Calculated band gaps for crystals with the cubic perovskite structure

For 10 crystals with the cubic perovskite structure, the table gives the band gaps as calculated with LDA. The calculations were run in FLEUR. The structures used here come from an earlier relaxation with r2SCAN, not with the method used for these values. The mean atomic mass column does not come from the calculations but from the chemical formula.

| crystal | band gap (eV) | mean atomic mass (u) |
|---|---|---|
| ScAlO3 | 1.4 | 23.99 |
| SrTiO3 | 1.8 | 36.70 |
| BaGeO3 | 0.0 | 51.59 |
| LaNbO3 | 0.0 | 55.96 |
| PbTiO3 | 1.6 | 60.61 |
| HfSnO3 | 1.7 | 69.04 |
| KNbSe3 | 0.0 | 73.78 |
| HfPbO3 | 2.4 | 86.74 |
| CaTlBr3 | 3.0 | 96.83 |
| KCdI3 | 0.0 | 106.44 |

In this table, the mean atomic mass and the band gap are not related in any clear way.

As a rule, LDA underestimates band gaps compared with measurements.